## Point defects in crystals that contain barium: distance to the site's neighbours and change in volume per atom

Calculations with SevenNet-0 in SevenNet gave distance to the site's neighbours and change in volume per atom for 18 point defects in crystals that contain barium, as tabulated below.

\begin{tabular}{lrrrr}
\hline
crystal & crystal structure & defect & mean distance to neighbours (Å) & change in volume (\%) \\
\hline
BaGa2H2 & P-3m1 & O-doped, cell of 30 atoms & 1.8814 & 2.02 \\
Ba2TaFeO6 & P4/mmm & 8.33\% N & 1.9566 & -0.24 \\
BaSr2Ti3O9 & P-3m1 & V-doped, cell of 30 atoms & 1.9690 & -0.44 \\
Ba2LaTaCu2O8 & P4/mmm & N-doped, cell of 28 atoms & 1.9767 & -0.74 \\
Ba2SrSn3O9 & P4/mmm & V-doped, cell of 30 atoms & 1.9872 & -2.07 \\
BaSrHf2O6 & Cmmm & 25\% Fe & 2.0568 & -2.05 \\
BaZrO3 & cubic perovskite & 14.3\% Fe & 2.0762 & -1.60 \\
Ba2TiRuO6 & P4/mmm & Bi-doped, cell of 40 atoms & 2.2421 & 4.83 \\
Ba2TiNbO6 & P4/mmm & F-doped, cell of 30 atoms & 2.3028 & 1.03 \\
BaSi2 & Pnma & Ni-doped, cell of 24 atoms & 2.3848 & -1.74 \\
BaSrPd4As4 & C2/m & Si-doped, cell of 30 atoms & 2.4528 & -0.80 \\
Ba2ZrTiO6 & P4mm & Cl-doped, cell of 40 atoms & 2.4753 & 4.61 \\
Ba2ScTaO6 & Amm2 & Cl-doped, cell of 30 atoms & 2.5022 & 3.10 \\
BaClF & P4/nmm & 25\% O & 2.7035 & 0.66 \\
BaSrHfTiO6 & F-43m & Y-doped, cell of 40 atoms & 2.7497 & -1.10 \\
BaZr2PbO6 & Pmm2 & Lu-doped, cell of 40 atoms & 2.8465 & -0.81 \\
Ba2YCu3O8 & P4/mmm & Cs-doped, cell of 28 atoms & 2.8903 & 1.73 \\
BaMg2Zn2Si3 & P-4m2 & Y-doped, cell of 32 atoms & 3.3440 & -2.70 \\
\hline
\end{tabular}

The largest change in volume per atom in the table belongs to Bi-doped Ba2TiRuO6 at 4.83 %, the smallest to Y-doped BaMg2Zn2Si3 at −2.70 %. In this table, change in volume per atom and distance to the site's neighbours show no clear relation.